### Crystals that contain hydrogen, maximum atomic spin moment and band gap from calculation

Calculations with PW91 in FLEUR MaX-R8.1 give the maximum atomic spin moment and band gap of the 6 crystals that contain hydrogen shown in the table. Structural relaxation preceded the calculations and was done with PBEsol.

\begin{tabular}{lrr}
\hline
crystal & max. spin moment of an atom (μB) & band gap (eV) \\
\hline
V2SnPbH2 (Pmm2) & 1.18 & 0.00 \\
TaMnH (Amm2) & 1.52 & 0.00 \\
NaMnH3 (cubic perovskite) & 3.77 & 0.38 \\
KMnH3 (cubic perovskite) & 4.01 & 1.08 \\
RbMnH3 (cubic perovskite) & 4.09 & 1.28 \\
CsMnH3 (cubic perovskite) & 4.17 & 1.38 \\
\hline
\end{tabular}

CsMnH3 has the largest maximum atomic spin moment in the table, at 4.17 μB, and V2SnPbH2 the smallest, at 1.18 μB. The maximum atomic spin moment broadly follows the band gap: crystals whose band gap is larger mostly have a larger maximum atomic spin moment.

PW91 usually gives band gaps smaller than those measured.